# Worked example: density and volume per atom of crystals that contain nitrogen

Consider the following 13 crystals that contain nitrogen. Their density and volume per atom were calculated using UPET at the PET-OMAD-S level, and the results are given in the table. The mean atomic mass listed here is fixed by the formula and is not part of the computed data. Whether all of these crystals can actually be made is not something these calculations reveal, and some have so far existed only on paper.

```
crystal     structure  mean atomic mass (u)  density (g/cm³)  volume per atom (Å³)
Sc3AlN4          Cmmm                  27.2             4.31                 10.48
InFePN           Pmm2                  53.9             5.93                 15.11
AgCSN             R3m                  41.5             3.18                 21.66
AlInB2N4          R3m                  27.4             4.94                  9.23
Hf2Ti3N5         Immm                  57.1             9.28                 10.21
Sc3NbN4         Pm-3m                  35.5             5.47                 10.77
Hf2Si3GeN8         Pm                  44.7             5.92                 12.55
YScIn2N4           Pm                  52.4             6.89                 12.64
Al3GaIn2N6         Cm                  38.7             5.29                 12.14
TiTa2Nb2N5        R3m                  66.6            10.76                 10.28
ZrNbCN           P4mm                  52.5             7.59                 11.50
HfV3N4          Pm-3m                  48.4             8.64                  9.31
In6Sb5N          P31m                 109.3             5.98                 30.33
```

Crystals with a higher mean atomic mass tend, on the whole, to have a higher density as well. This does not hold for every pair. Although the mean atomic mass of InFePN (53.9 u) is higher than that of HfV3N4 (48.4 u), the density of InFePN is lower: 5.93 g/cm³ against 8.64 g/cm³. The lower density of InFePN compared with HfV3N4, despite its heavier atoms, comes from its larger volume per atom, 15.11 Å³ against 9.31 Å³. Density is mean atomic mass over volume per atom, so nothing more is needed to explain it. Of all the crystals listed, TiTa2Nb2N5 has the highest density (10.76 g/cm³) and AgCSN the lowest (3.18 g/cm³).